Results for crystals that contain titanium: maximum zone-centre phonon frequency without LO shift, Poisson's ratio and elastic constant C44

The table covers 8 crystals that contain titanium. Its columns give the maximum zone-centre phonon frequency without LO shift, Poisson's ratio and elastic constant C44. Every value comes from a calculation with LDA in Quantum ESPRESSO.

```
crystal                    max. phonon at Γ, no LO shift (cm⁻¹)  Poisson's ratio  C44 (GPa)
TiPdGe (half-Heusler)                                    258.51            0.340       81.2
TiRu (CsCl type)                                         233.14            0.294       94.1
Ti3CdC (Pm-3m)                                           696.11            0.229       96.7
TiMnIrGe (F-43m)                                         252.30            0.316      104.3
PbTiO3 (cubic perovskite)                                507.87            0.281      106.0
Ba2TiNbO6 (Fm-3m)                                        741.65            0.256      108.7
TiNiSi (half-Heusler)                                    351.02            0.258      113.6
HfTi2C3 (I4/mmm)                                         690.98            0.213      170.6
```

The maximum zone-centre phonon frequency without LO shift ranges from 233.14 cm⁻¹ for TiRu to 741.65 cm⁻¹ for Ba2TiNbO6. In most pairs of crystals, the one with the higher maximum zone-centre phonon frequency without LO shift has the lower Poisson's ratio. TiPdGe and TiRu break the tendency. With 258.51 cm⁻¹, the maximum zone-centre phonon frequency without LO shift of TiPdGe is higher than the 233.14 cm⁻¹ of TiRu. Its Poisson's ratio, 0.340, is higher than the 0.294 of TiRu.